## Calculated maximum zone-centre phonon frequency without LO shift and c-axis Drude plasma energy of crystals of space group I-4m2 that contain platinum

The table below lists the maximum zone-centre phonon frequency without LO shift and c-axis Drude plasma energy of 6 crystals of space group I-4m2 that contain platinum, all calculated with PBEsol in VASP.

| crystal | max. phonon at Γ, no LO shift (cm⁻¹) | c-axis Drude plasma energy (eV) |
|---|---|---|
| Cu2AgPt | 216.51 | 6.6 |
| AlCuPt2 | 239.71 | 7.3 |
| AlCu2Pt | 291.08 | 8.3 |
| ZrPtRuSi2 | 552.31 | 6.0 |
| HfPtRuSi2 | 578.30 | 6.1 |
| TiPtRuSi2 | 584.80 | 5.3 |

The c-axis Drude plasma energy spans from 5.3 eV for TiPtRuSi2 up to 8.3 eV for AlCu2Pt. Sorting the table by maximum zone-centre phonon frequency without LO shift shows that the c-axis Drude plasma energy mostly goes the other way, so a higher maximum zone-centre phonon frequency without LO shift tends to go with a lower c-axis Drude plasma energy. Not every crystal fits, though. AlCu2Pt has a maximum zone-centre phonon frequency without LO shift of 291.08 cm⁻¹ against 216.51 cm⁻¹ for Cu2AgPt, but its c-axis Drude plasma energy, at 8.3 eV, is higher than the 6.6 eV of Cu2AgPt. Moving down a group changes the c-axis Drude plasma energy in a steady upward way here: TiPtRuSi2 5.3 eV, ZrPtRuSi2 6.0 eV, HfPtRuSi2 6.1 eV. The mean c-axis Drude plasma energy is 7.4 eV among the 3 crystals that contain copper and 5.8 eV among the rest.